Computed minimum direct gaps of selected crystals of three elements

For 7 crystals of three elements, the minimum direct gaps were computed with PBEsol, using Quantum ESPRESSO 7.5. The results are given in the table. Before these calculations, the structures were relaxed with a different method, PBE+D3(BJ). Keep in mind that the mean atomic mass is taken from the formula and is not an outcome of the calculations.

```
crystal  structure  minimum direct gap (eV)  mean atomic mass (u)
MgSnO2      P4/nmm                     1.70                 43.75
SbOF          Pnma                     3.40                 52.25
Hf3SnS8      P-3m1                     1.55                 75.89
HfNCl         R-3m                     2.50                 75.98
SnSeS         P3m1                     1.10                 76.58
GaInSe2        R3m                     0.26                 85.62
WSeS          P3m1                     1.21                 98.29
```

- The minimum direct gap and the mean atomic mass tend to move in opposite directions here: a larger minimum direct gap usually comes with a lower mean atomic mass.
- SbOF and MgSnO2 go against this trend. SbOF has the larger minimum direct gap of the two (3.40 eV against 1.70 eV), yet its mean atomic mass (52.25 u) is higher than that of MgSnO2 (43.75 u).
- Averaged over the 3 crystals that contain selenium, the minimum direct gap is 0.86 eV. For the remaining crystals the mean is 2.29 eV.
- The minimum direct gap is largest for SbOF (3.40 eV) and smallest for GaInSe2 (0.26 eV).